### Point defects in crystals that contain oxygen: maximum gap near the Fermi level and maximum atomic spin moment

Calculated values of maximum gap near the Fermi level and maximum atomic spin moment are tabulated for 9 point defects in crystals that contain oxygen. The method is PBE+D3(BJ) and the program CP2K 2026.2. Before these calculations, the structures were relaxed with PBE.

```
crystal    crystal structure                                      defect  max. gap near the Fermi level (eV)  max. spin moment of an atom (μB)
SiO2                   I-42d  middle pair of N dopants, cell of 24 atoms                               5.011                              0.91
Al3GaO6                   R3                                    8.33% Sn                               3.093                              0.63
Ga3PO7                   R3m                Ga vacancy, cell of 32 atoms                               2.594                              0.78
LuBO3                   R-3c                  Si-doped, cell of 30 atoms                               2.497                              0.68
SnO2                       –                             14.3% In, sheet                               2.429                              0.16
La2AlGaO6                R-3                  Pb-doped, cell of 40 atoms                               2.229                              0.43
LiIO3                   P6_3          Li-on-I antisite, cell of 30 atoms                               2.159                              0.22
Si2N2O                Cmc2_1                  Sb-doped, cell of 30 atoms                               2.143                              0.48
ZnGeO3                   R-3                                    12.5% Ga                               1.991                              0.09
```

The maximum gap near the Fermi level ranges from 1.991 eV for ZnGeO3 with 12.5% Ga to 5.011 eV for SiO2 (middle pair of N dopants). On the whole, the maximum gap near the Fermi level is larger where the maximum atomic spin moment is larger. Sb-doped Si2N2O and SnO2 with 14.3% In go against this: Sb-doped Si2N2O has the larger maximum atomic spin moment (0.48 μB against 0.16 μB), yet its maximum gap near the Fermi level is smaller (2.143 eV against 2.429 eV).